The table lists the shear modulus and elastic constant C33 of 10 crystals of space group P3m1, calculated with PET-MAD-S 1.6 in UPET 0.3.1.

```
crystal,shear modulus (GPa),C33 (GPa)
YSc2In3N6,110.00,358.1
Zr2Ti2NbWN6,92.24,338.1
Al5GaP2N4,74.63,294.9
AlGa4InP6,45.06,173.1
ZrSi3Ge2C2,39.99,311.3
Al2GaBi3,24.02,87.0
ZnHgS2,20.31,122.1
Cu2SeS,18.80,130.8
Mg4TeS3,18.60,75.2
Mg2Hg2TeSe3,13.48,76.1
```

Of the crystals in the table, YSc2In3N6 has the highest shear modulus at 110.00 GPa, and Mg2Hg2TeSe3 has the lowest, at 13.48 GPa. On the whole, the elastic constant C33 and the shear modulus rise together: where the elastic constant C33 is higher, the shear modulus is mostly higher too. The trend does not hold everywhere. Compared with Al2GaBi3, Cu2SeS has a higher elastic constant C33 (130.8 GPa against 87.0 GPa), but its shear modulus is lower (18.80 GPa against 24.02 GPa).